We ran r2SCAN calculations in VASP 6.6.1 for 11 crystals that contain magnesium. The table gives the resulting mean nearest-neighbour distance, band gap, effective hole mass and formation energy for each of them.

```
crystal,mean nearest-neighbour distance (Å),band gap (eV),hole mass (mₑ),formation energy (eV/atom)
CaMgMn3O8 (Cm),1.9167,1.9,5.202,-2.4474
MgAg2HgAs2S6 (P1),2.3484,1.8,1.135,-0.4195
MgZnHgS3 (P3m1),2.4090,1.3,0.446,-0.9131
MgAl2Se4 (I-42m),2.4313,2.7,1.051,-1.1517
Mg2GaAgSe4 (Pmn2_1),2.4787,2.1,0.641,-1.0010
MgCdTeSe (Pmm2),2.6669,1.7,0.362,-0.9420
BaMg2AsP (P4mm),2.6819,1.5,0.568,-1.0510
CsMg4P3 (P4/mmm),2.7142,1.8,1.177,-0.8129
MgZnCdHgTe4 (Aem2),2.7195,1.1,0.225,-0.5857
SrMg2AsP (P3m1),2.7357,1.7,0.339,-1.1554
Mg2Cd3HgTe6 (C2),2.8171,1.3,0.274,-0.6624
```

The largest effective hole mass in the table belongs to CaMgMn3O8, with 5.202 mₑ, and the smallest to MgZnCdHgTe4, with 0.225 mₑ. In most cases, the crystal with the larger effective hole mass also has the larger band gap. An exception: CsMg4P3 has an effective hole mass of 1.177 mₑ and Mg2GaAgSe4 one of 0.641 mₑ, so the effective hole mass of CsMg4P3 is larger. Even so, the band gap of CsMg4P3 (1.8 eV) is smaller than that of Mg2GaAgSe4 (2.1 eV).